Crystals that contain oxygen: lattice thermal conductivity at 300 K, mean nearest-neighbour distance and bulk modulus

This brief covers 11 crystals that contain oxygen. The lattice thermal conductivity at 300 K, mean nearest-neighbour distance and bulk modulus in the table come from my PET-OMat-S+D3(BJ) calculations in UPET.

```
crystal,lattice thermal conductivity at 300 K (W/(m K)),mean nearest-neighbour distance (Å),bulk modulus (GPa)
Sr6GeO8 (Fm-3m),4.46,2.2836,91.7
LaScO3 (P-6m2),8.69,2.2211,110.8
Ca6GeO8 (Fm-3m),9.04,2.1840,109.0
MgO (rock salt),53.17,2.1057,157.0
Mg4ZnO5 (I4/mmm),19.50,2.1040,165.8
Zn3CdO4 (Pmm2),15.87,2.0143,123.7
ZnO (zinc blende),54.15,1.9896,135.2
ZnO (wurtzite),47.09,1.9885,135.7
NbGaO4 (I-4m2),4.94,1.9819,169.8
NbAlO4 (I-4m2),12.02,1.9338,173.4
SiGeO4 (Cmmm),48.93,1.8135,249.4
```

Of all entries, SiGeO4 shows the highest bulk modulus, 249.4 GPa. At the other end is Sr6GeO8, with 91.7 GPa. Crystals with a higher bulk modulus mostly have a smaller mean nearest-neighbour distance, though not in every case. I note an exception in MgO and Zn3CdO4. The bulk modulus is 157.0 GPa for MgO and 123.7 GPa for Zn3CdO4, and the mean nearest-neighbour distance is 2.1057 Å and 2.0143 Å, so the mean nearest-neighbour distance of MgO is larger. Mg4ZnO5 compared with ZnO (zinc blende) is a further case. Its bulk modulus is higher (165.8 GPa vs. 135.2 GPa), and its mean nearest-neighbour distance is nevertheless larger (2.1040 Å vs. 1.9896 Å).